Calculated values: maximum shift of a host atom, defect formation energy and maximum gap near the Fermi level of copper interstitials

Below are 8 copper interstitials with their maximum shift of a host atom, defect formation energy and maximum gap near the Fermi level. The values come from calculations with PBEsol, run in VASP.

\begin{tabular}{lrrrrr}
\hline
crystal & crystal structure & defect & max. shift of a host atom (Å) & defect formation energy (eV) & max. gap near the Fermi level (eV) \\
\hline
ZrHfO4 & Pc & Cu interstitial, cell of 25 atoms & 0.3 & 4.244 & 2.666 \\
SiO2 & P3\_221 & Cu interstitial, cell of 28 atoms & 0.6 & 4.456 & 1.609 \\
AgBr & rock salt & Cu interstitial, cell of 33 atoms & 0.2 & 1.541 & 0.303 \\
AlIn2N3 & Cm & Cu interstitial, cell of 37 atoms & 0.7 & 3.490 & 0.579 \\
AgReO4 & I4\_1/a & Cu interstitial, cell of 25 atoms & 0.5 & 1.760 & 1.272 \\
KCu3O2 & R-3m & Cu interstitial, cell of 25 atoms & 2.2 & 1.164 & 1.051 \\
ScInO3 & R32 & Cu interstitial, cell of 41 atoms & 0.3 & 3.883 & 1.264 \\
YAgO2 & P6\_3/mmc & Cu interstitial, cell of 33 atoms & 3.0 & 2.100 & 1.784 \\
\hline
\end{tabular}

The maximum shift of a host atom and the maximum gap near the Fermi level show no clear relation here. At 3.0 Å, the maximum shift of a host atom of the Cu interstitial in YAgO2 is the largest here. The maximum shift of a host atom of the Cu interstitial in AgBr, 0.2 Å, is the smallest.

Each defect is neutral. Its energy assumes atoms are exchanged with the pure elements.